**Computed minimum optical phonon frequency, density and volume per atom for crystals that contain germanium**

For 10 crystals that contain germanium, we calculated the minimum optical phonon frequency, density and volume per atom. The calculations used GFN1-xTB and were carried out in tblite 0.8.0. Unlike the other columns, the mean atomic mass is not a calculated value. It is read off the formula.

| crystal | min. optical phonon at Γ (cm⁻¹) | mean atomic mass (u) | density (g/cm³) | volume per atom (Å³) |
|---|---|---|---|---|
| Si5GeC6 (P3m1) | 102.34 | 23.8 | 3.4 | 11.443 |
| ZrSi4GeN8 (Pm) | 74.91 | 27.7 | 3.8 | 11.967 |
| SiGe (P1) | 81.32 | 50.4 | 4.0 | 21.125 |
| Si7GeSn4 (Pm) | 14.00 | 62.0 | 4.1 | 25.172 |
| Ge3Sn (P-6m2) | 28.83 | 84.1 | 5.3 | 26.353 |
| Si3Ge2PbC2 (Pm) | 75.47 | 57.6 | 5.4 | 17.868 |
| Ge7Sn3 (Imm2) | 36.42 | 86.5 | 5.4 | 26.486 |
| GeC (Pnnm) | 113.10 | 42.3 | 5.5 | 12.753 |
| Ge8Sn3C (Pm) | 30.61 | 79.1 | 5.7 | 22.892 |
| Co2Ni2Si3Ge (Pm) | 103.21 | 49.0 | 6.3 | 12.930 |

The minimum optical phonon frequency and the volume per atom mostly pull in opposite directions. A higher minimum optical phonon frequency usually comes with a smaller volume per atom. SiGe and ZrSi4GeN8 go against this tendency. SiGe has the higher minimum optical phonon frequency, 81.32 cm⁻¹ against 74.91 cm⁻¹. Yet its volume per atom is larger, 21.125 Å³ against 11.967 Å³. One more pair runs against the pattern, Ge7Sn3 and Si7GeSn4. Of the two, Ge7Sn3 has the higher minimum optical phonon frequency, 36.42 cm⁻¹ against 14.00 cm⁻¹. Its volume per atom is still larger, at 26.486 Å³ compared with 25.172 Å³ for Si7GeSn4. Split the table in two. The 4 crystals that contain tin average 27.46 cm⁻¹ in minimum optical phonon frequency, and the remaining ones average 91.72 cm⁻¹. Not all of these crystals are known to be makeable. Calculations of this kind cannot settle that, and some exist only on paper.